This entry collects 9 films that contain bismuth. For each one I list the electron affinity, ionisation energy and minimum direct gap, calculated in VASP at the PBE level.

```
crystal            crystal structure    film  electron affinity (eV)  ionisation energy (eV)  minimum direct gap (eV)
CuBiTeO(100)                  P4/nmm   8.1 Å                     3.7                    3.85                    0.269
Bi4Te3(11-20)                   R-3m   8.9 Å                     4.0                    4.16                    0.311
Ga2InBiAs2(11-20)               P3m1   8.6 Å                     4.0                    4.52                    0.533
KBiS2(11-20)                    R-3m   6.2 Å                     3.4                    4.26                    0.909
Bi2Se3(100)                     Pnma  11.7 Å                     4.4                    5.39                    1.076
AgBiS2(11-20)                   R-3m   8.1 Å                     3.8                    4.78                    1.076
BiSI(010)                       Pnma   8.3 Å                     3.8                    5.97                    2.168
AlBiO3(100)                     C2/m  11.8 Å                     3.4                    5.88                    2.600
TaBiO4(110)                 I4_1/amd   5.3 Å                     4.4                    7.46                    3.108
```

- The minimum direct gap of TaBiO4(110), 3.108 eV, is the largest minimum direct gap here, while that of CuBiTeO(100), 0.269 eV, is the smallest minimum direct gap.
- I see a tendency for the ionisation energy to be higher where the minimum direct gap is larger.
- KBiS2(11-20) and Ga2InBiAs2(11-20) do not fit the trend: minimum direct gap 0.909 eV against 0.533 eV, yet ionisation energy 4.26 eV against 4.52 eV, so the ionisation energy of KBiS2(11-20) is lower.